**Table of formation energy, volume per atom and density: crystals of space group R-3**

For this table we calculated the formation energy, volume per atom and density of 15 crystals of space group R-3, using PET-OMat-S as implemented in UPET. The mean atomic mass column needs no calculation of its own, since the formula fixes it.

| crystal | formation energy (eV/atom) | mean atomic mass (u) | volume per atom (Å³) | density (g/cm³) |
|---|---|---|---|---|
| CaLi3MnN3 | -0.7392 | 20 | 10.92 | 3.00 |
| CaLi3MnP3 | -0.6273 | 26 | 18.00 | 2.41 |
| Li6InAuS4 | -0.8762 | 40 | 19.02 | 3.50 |
| V6WN7 | -0.9000 | 42 | 9.02 | 7.73 |
| TaAl10Co | -0.1344 | 42 | 15.49 | 4.55 |
| CaLi3MnAs3 | -0.5736 | 43 | 19.77 | 3.58 |
| MgSiSe3 | -0.5814 | 58 | 21.74 | 4.42 |
| Ba2ScTaS6 | -1.6768 | 69 | 24.33 | 4.73 |
| V3CrTe6 | -0.3014 | 97 | 24.95 | 6.46 |
| Y3Pd4 | -0.9239 | 99 | 20.91 | 7.85 |
| NiPt3As8 | -0.4342 | 104 | 18.00 | 9.56 |
| Zr3Hf3AlSn | -0.2420 | 119 | 21.51 | 9.21 |
| La3Rh2 | -0.6536 | 125 | 26.82 | 7.71 |
| La3Ir2 | -0.6953 | 160 | 26.95 | 9.87 |
| La3Pt2 | -0.9711 | 161 | 28.15 | 9.52 |

At the upper end of the volume per atom range is La3Pt2, with 28.15 Å³. At the lower end is V6WN7, with 9.02 Å³. Looking at mean atomic mass and volume per atom side by side, most crystals with a higher mean atomic mass also show a larger volume per atom.

One exception is NiPt3As8. Its mean atomic mass is higher than that of MgSiSe3 (104 u against 58 u), yet its volume per atom is smaller (18.00 Å³ against 21.74 Å³). Of the crystals in the table, 3 contain lanthanum. Their mean volume per atom is 27.31 Å³, while the rest average 18.64 Å³. Along CaLi3MnN3 10.92 Å³, CaLi3MnP3 18.00 Å³, CaLi3MnAs3 19.77 Å³, where one element descends its group, the volume per atom climbs steadily from one member to the next.